## Young's modulus, formation energy, minimum direct gap and density across crystals that contain sodium

For 15 crystals that contain sodium, PBEsol calculations in the unnamed code yield the Young's modulus, formation energy, minimum direct gap and density shown in the table.

```
crystal,structure,Young's modulus (GPa),formation energy (eV/atom),minimum direct gap (eV),density (g/cm³)
NaMgF3,cubic perovskite,111,-3.19,6.446,2.9
Na4SeSO8,F222,54,-1.64,3.810,2.9
NaLi2Sc3N3Cl3,Cm,92,-1.66,3.519,3.0
NaMgF3,Pnma,108,-3.23,6.863,3.1
NaLiGa2Se4,C222_1,23,-0.81,1.892,4.0
Na2Nb4O11,C2/m,61,-2.59,2.695,4.0
Na2SnO2,P2_12_12_1,57,-1.44,2.367,4.0
NaLaTi2O6,P4/mmm,255,-3.13,2.157,5.1
NaGa2AgTe4,I-4,23,-0.35,0.716,5.1
NaCu7O4,C2/m,13,-0.50,0.884,5.5
Na2TaNbO6,P4/mmm,284,-2.61,2.031,5.6
Na2PbO2,P2_12_12_1,50,-1.27,2.336,5.7
KNaTa2O6,P4/mmm,302,-2.71,2.374,6.9
NaBiO3,R-3c,120,-1.15,0.494,7.0
NaHf2BiO6,R3,176,-2.69,3.262,8.6
```

KNaTa2O6 has the highest Young's modulus in the table, at 302 GPa, and NaCu7O4 the lowest, at 13 GPa. In general, where the formation energy is higher, the Young's modulus is lower. One exception is Na2TaNbO6 compared with NaMgF3 (Pnma). Its formation energy is higher (-2.61 eV/atom against -3.23 eV/atom), while its Young's modulus is higher (284 GPa against 108 GPa). The formation energy hardly separates NaMgF3 (cubic perovskite) (-3.19 eV/atom) from NaLaTi2O6 (-3.13 eV/atom), while the Young's modulus does: 111 GPa against 255 GPa.